For 15 crystals that contain oxygen, the elastic constant C11 and longitudinal speed of sound were calculated with PBEsol, using VASP 6.6.1, and the results are collected in the following table. Of the quantities listed, only the mean atomic mass is obtained from the formula rather than from the calculations.

\begin{tabular}{lrrr}
\hline
crystal & C11 (GPa) & longitudinal speed of sound (km/s) & mean atomic mass (u) \\
\hline
Lu2O3 (P-3m1) & 272.3 & 4.7 & 80 \\
SrBi2O6 (P-31m) & 170.4 & 4.3 & 67 \\
BaFeO3 (cubic perovskite) & 254.6 & 6.5 & 48 \\
Sr2TaAlO6 (P4/mmm) & 380.1 & 7.2 & 48 \\
In2MoO6 (P-31m) & 321.5 & 7.0 & 47 \\
TiSnO3 (cubic perovskite) & 320.4 & 7.2 & 43 \\
SrHfAl2O6 (P4/mmm) & 377.4 & 7.5 & 42 \\
YGaO3 (P3m1) & 248.9 & 5.3 & 41 \\
NaCu3O2 (R-3m) & 96.3 & 4.2 & 41 \\
CoCuO2 (R-3m) & 290.9 & 6.7 & 39 \\
GeO2 (P3\_221) & 56.6 & 4.1 & 35 \\
Rb2KVO8 (I-42m) & 76.9 & 3.9 & 32 \\
Li2NbVO6 (R-3) & 288.2 & 8.2 & 25 \\
Li6PIO5 (F-43m) & 105.8 & 5.9 & 22 \\
CaMgC2O6 (R-3) & 205.9 & 7.4 & 18 \\
\hline
\end{tabular}

On the whole, the crystals with the higher longitudinal speed of sound are also those with the higher elastic constant C11. An exception is CaMgC2O6. Its longitudinal speed of sound of 7.4 km/s exceeds the 6.7 km/s of CoCuO2, but its elastic constant C11, 205.9 GPa, is lower than that of CoCuO2, 290.9 GPa. Separating the 3 crystals that contain strontium from the others gives mean elastic constants C11 of 309.3 GPa and 211.5 GPa, respectively. The elastic constant C11 is highest for Sr2TaAlO6, at 380.1 GPa, and lowest for GeO2, at 56.6 GPa. SrHfAl2O6 and CaMgC2O6 have nearly the same longitudinal speed of sound (7.5 km/s and 7.4 km/s) but clearly different elastic constants C11: 377.4 GPa and 205.9 GPa.